# Table of volume per atom and maximum zone-centre phonon frequency without LO shift for crystals of space group R-3m

The volume per atom and maximum zone-centre phonon frequency without LO shift listed here for 15 crystals of space group R-3m are calculated values (PBE, CP2K).

```
crystal   volume per atom (Å³)  max. phonon at Γ, no LO shift (cm⁻¹)
Ba2IN                   32.648                                318.50
HgPbTe2                 32.262                                 98.50
Pb2SeS                  28.502                                181.77
HgPbSe2                 27.162                                132.42
NaBiS2                  24.526                                245.07
HgPbS2                  24.317                                220.38
Ca2IN                   23.174                                366.73
LiAsSe2                 21.045                                267.80
AgAu3Se2                20.985                                147.76
HfTiGe2                 18.914                                274.10
Li3AgSe2                18.228                                434.87
LiAg3O2                 17.004                                750.67
LiGaS2                  16.900                                363.53
ZrCdN2                  13.268                                565.91
InAlN2                  10.835                                581.61
```

Of all entries, LiAg3O2 reaches the highest maximum zone-centre phonon frequency without LO shift, 750.67 cm⁻¹, while HgPbTe2 has the lowest maximum zone-centre phonon frequency without LO shift, 98.50 cm⁻¹. Crystals with a larger volume per atom tend to have a lower maximum zone-centre phonon frequency without LO shift. The tendency fails for Ba2IN compared with AgAu3Se2. Its volume per atom is larger (32.648 Å³ against 20.985 Å³), but its maximum zone-centre phonon frequency without LO shift is higher (318.50 cm⁻¹ against 147.76 cm⁻¹). Although LiAg3O2 and LiGaS2 almost match in volume per atom, at 17.004 Å³ and 16.900 Å³, their maximum zone-centre phonon frequencies without LO shift differ clearly, at 750.67 cm⁻¹ and 363.53 cm⁻¹. In the series HgPbS2 220.38 cm⁻¹, HgPbSe2 132.42 cm⁻¹, HgPbTe2 98.50 cm⁻¹, where one element moves down its group, the maximum zone-centre phonon frequency without LO shift falls at each step. Crystals that contain lead (4 in the table) average 158.27 cm⁻¹ in maximum zone-centre phonon frequency without LO shift, while the others average 392.41 cm⁻¹.